# Calculated minimum direct gap and mean nearest-neighbour distance of films with (110) faces

The following table gives calculated minimum direct gap and mean nearest-neighbour distance for 10 films with (110) faces. The calculations used PBEsol as implemented in VASP.

```
crystal          crystal structure                    film  minimum direct gap (eV)  mean nearest-neighbour distance (Å)
CdTe(110)              zinc blende                   6.9 Å                    1.520                                2.771
RuS2(110)                     Pa-3                   7.9 Å                    0.207                                2.202
K2Tl3I5(110)                     –  15 Å, K at the surface                    2.201                                3.559
GaAs(110)              zinc blende                  16.1 Å                    0.881                                2.441
SrCaS2(110)                      –  8 Å, Ca at the surface                    2.431                                2.774
InAlN2(110)                  I-42d                   6.6 Å                    1.321                                1.902
LaSO(110)                     Cmce                   5.4 Å                    2.136                                2.145
PdPtS2(110)                   Pmm2                  15.1 Å                    0.163                                2.278
Mg3ZnO4(110)                P4/mmm                  10.6 Å                    2.879                                2.098
Na2Mg2SbAs(110)               Pmma                   6.7 Å                    0.671                                2.776
```

Knowing the mean nearest-neighbour distance of one of these crystals gives little indication of its minimum direct gap. The mean nearest-neighbour distance is largest for K2Tl3I5(110), with 3.559 Å, and smallest for InAlN2(110), with 1.902 Å.